**Crystals of space group Cm: mean nearest-neighbour distance and formation energy**

For 11 crystals of space group Cm, the mean nearest-neighbour distance and formation energy were calculated with r2SCAN using VASP, and the results are collected below.

<table>
<tr><th>crystal</th><th>mean nearest-neighbour distance (Å)</th><th>formation energy (eV/atom)</th></tr>
<tr><td>Si4GeSn</td><td>2.396</td><td>0.1826</td></tr>
<tr><td>Si3Ge7C2</td><td>2.191</td><td>0.3817</td></tr>
<tr><td>SiSn</td><td>2.492</td><td>0.1312</td></tr>
<tr><td>ScAl2In3N6</td><td>2.014</td><td>-0.8617</td></tr>
<tr><td>Ga4Sb3As</td><td>2.557</td><td>-0.2659</td></tr>
<tr><td>Si6GeC</td><td>2.147</td><td>0.1811</td></tr>
<tr><td>GaIn4Sb3P2</td><td>2.597</td><td>-0.2435</td></tr>
<tr><td>Ga2SbAs</td><td>2.514</td><td>-0.2981</td></tr>
<tr><td>GaAlN2</td><td>1.902</td><td>-1.1796</td></tr>
<tr><td>In2AsN</td><td>2.325</td><td>-0.0658</td></tr>
<tr><td>Co3SiSn3</td><td>2.397</td><td>0.0327</td></tr>
</table>

Si3Ge7C2 has the highest formation energy in the table, at 0.3817 eV/atom, and GaAlN2 the lowest, at -1.1796 eV/atom. The formation energy does not follow the mean nearest-neighbour distance in any clear way here. The 3 crystals that contain nitrogen have a mean formation energy of -0.7024 eV/atom, the others one of 0.0127 eV/atom.